The table below collects the density and Poisson's ratio for 8 crystals of space group I-42m, computed with PET-OMAD-S in UPET. One column doesn't come from the calculations at all. The mean atomic mass follows directly from each formula.

| crystal | mean atomic mass (u) | density (g/cm³) | Poisson's ratio |
|---|---|---|---|
| Zn2InAgSe4 | 84 | 5.6 | 0.34 |
| K6ZnCdH10 | 23 | 2.2 | 0.20 |
| Pt4Te3S | 149 | 10.3 | 0.43 |
| MgAg2SnS4 | 61 | 4.4 | 0.36 |
| CaCu2SiTe4 | 88 | 5.1 | 0.43 |
| Mg2AlAgSe4 | 62 | 4.1 | 0.36 |
| Al8Bi2SbAs5 | 71 | 4.6 | 0.28 |
| Pt4TeS3 | 126 | 10.3 | 0.42 |

- On average, the 3 crystals that contain tellurium come to a Poisson's ratio of 0.43, while the remaining crystals average 0.31.
- On the whole, mean atomic mass and Poisson's ratio go up together, in the sense that crystals whose mean atomic mass is higher mostly have a higher Poisson's ratio.
- Take Al8Bi2SbAs5 and MgAg2SnS4, though. The mean atomic mass of Al8Bi2SbAs5 is higher, 71 u to 61 u, but its Poisson's ratio, at 0.28, is lower than the 0.36 of MgAg2SnS4.